Crystals that contain niobium: bulk modulus, longitudinal speed of sound, Poisson's ratio and formation energy

Here are 13 crystals that contain niobium with their bulk modulus, longitudinal speed of sound, Poisson's ratio and formation energy, all calculated with PET-MAD-S 1.6 in UPET.

```
crystal,structure,bulk modulus (GPa),longitudinal speed of sound (km/s),Poisson's ratio,formation energy (eV/atom)
NbAl10W,P321,112.2,6.43,0.25,-0.2074
Nb5MoP3C3,P3m1,229.4,7.27,0.29,-0.6214
Nb4WMo3,I4/mmm,149.7,4.70,0.32,-0.0677
Ti2Nb3N5,C2/m,273.4,7.85,0.30,-1.4977
HfNbN2,Pmm2,262.5,6.90,0.20,-1.5204
TiNb2MoN4,P3m1,251.7,8.00,0.21,-1.1975
TaNbSiGe,Pmmm,159.3,5.06,0.33,-0.1914
TaNb7,I4/mmm,108.5,3.65,0.44,-0.0029
Nb2WMo,Cmm2,154.2,4.59,0.32,-0.0309
Nb3AsP2,Cm,164.5,6.50,0.25,-1.0030
NbV5Sn2,P-4m2,152.3,5.26,0.36,-0.0981
Nb3Mo,Fm-3m,126.2,4.32,0.39,-0.0331
Zr3HfNbC3N2,Imm2,233.7,7.34,0.22,-1.3818
```

HfNbN2 has the lowest Poisson's ratio, 0.20, and TaNb7 the highest, 0.44. On the whole, the Poisson's ratio rises with the formation energy: where the formation energy is higher, the Poisson's ratio tends to be higher too. Compare NbAl10W with Ti2Nb3N5. The formation energy is −0.2074 eV/atom for NbAl10W and −1.4977 eV/atom for Ti2Nb3N5. The Poisson's ratio is 0.25 and 0.30. So NbAl10W has the higher formation energy and yet the lower Poisson's ratio. Nearly the same formation energy, −1.4977 eV/atom for Ti2Nb3N5 and −1.5204 eV/atom for HfNbN2, comes here with clearly different values of Poisson's ratio: 0.30 and 0.20. Of the crystals in the table, 4 contain nitrogen. Their mean Poisson's ratio is 0.23, against 0.33 for the others.